Titanium-doped crystals: density of states near the Fermi level and substitution energy

The table below lists the density of states near the Fermi level and substitution energy of 7 titanium-doped crystals. All values were calculated with r2SCAN in the unnamed code.

```
crystal  crystal structure                      defect  DOS within 0.4 eV of the Fermi level (states/eV per atom)  substitution energy (eV)
ZrHfV4               F-43m  Ti-doped, cell of 24 atoms                                                       1.93                       0.2
Sc5Si3            P6_3/mcm  Ti-doped, cell of 48 atoms                                                       0.63                       0.3
CoSi2             fluorite  Ti-doped, cell of 24 atoms                                                       0.38                      −0.1
Cr3Se4                 P-1  Ti-doped, cell of 28 atoms                                                       0.36                      −1.1
TaB2                P6/mmm  Ti-doped, cell of 24 atoms                                                       0.29                      −1.6
NbN              NiAs type  Ti-doped, cell of 36 atoms                                                       0.23                      −1.0
WSi2                I4/mmm  Ti-doped, cell of 27 atoms                                                       0.12                       0.9
```

Among these crystals, Ti-doped WSi2 had the lowest density of states near the Fermi level (0.12 states/eV per atom) and Ti-doped ZrHfV4 the highest (1.93 states/eV per atom). No clear relation between the substitution energy and the density of states near the Fermi level was evident in this table.